### Table: shortest interatomic distance, width of the top valence band and minimum direct gap for crystals that contain fluorine

Below are calculated shortest interatomic distance, width of the top valence band and minimum direct gap for 15 crystals that contain fluorine. The method throughout is PBEsol, and the code is the unnamed code. Keep in mind that the mean atomic mass is fixed by the formula and is not an output of the calculations.

| crystal | structure | mean atomic mass (u) | shortest distance (Å) | top valence band width (eV) | minimum direct gap (eV) |
|---|---|---|---|---|---|
| KMgF3 | cubic perovskite | 24 | 2.00 | 0.57 | 7.4 |
| ScF3 | ReO3 type | 25 | 2.01 | 0.57 | 6.8 |
| CaF2 | Pmc2_1 | 26 | 2.19 | 0.67 | 6.7 |
| GeF4 | I-43m | 30 | 1.70 | 0.39 | 6.1 |
| KNiF3 | cubic perovskite | 31 | 2.00 | 2.06 | 0.8 |
| KZnF3 | cubic perovskite | 32 | 2.03 | 1.82 | 5.5 |
| ZnF2 | rutile | 34 | 2.03 | 1.21 | 3.5 |
| BaZnBO3F | P-6 | 40 | 1.38 | 0.60 | 4.3 |
| YOF | P4/nmm | 41 | 2.22 | 1.03 | 5.3 |
| SrF2 | fluorite | 42 | 2.49 | 0.44 | 7.0 |
| CdF2 | fluorite | 50 | 2.33 | 0.49 | 3.4 |
| BaF2 | fluorite | 58 | 2.66 | 0.26 | 7.0 |
| BaF2 | P6_3/mmc | 58 | 2.52 | 0.65 | 6.2 |
| PbF2 | fluorite | 82 | 2.55 | 2.08 | 4.5 |
| PbF2 | Pnma | 82 | 2.41 | 0.62 | 4.5 |

If you sort by mean atomic mass, you will see the shortest interatomic distance climb along with it for most of the crystals, though not for every one. For BaZnBO3F and CaF2 the rule breaks down. The mean atomic mass is 40 u for BaZnBO3F and 26 u for CaF2, while the shortest interatomic distance is 1.38 Å for BaZnBO3F and 2.19 Å for CaF2, so the shortest interatomic distance of BaZnBO3F is smaller. The mean shortest interatomic distance is 1.81 Å among the 3 crystals that contain zinc and 2.26 Å among the rest. The largest shortest interatomic distance belongs to BaF2 (fluorite), with 2.66 Å, and the smallest shortest interatomic distance to BaZnBO3F, with 1.38 Å.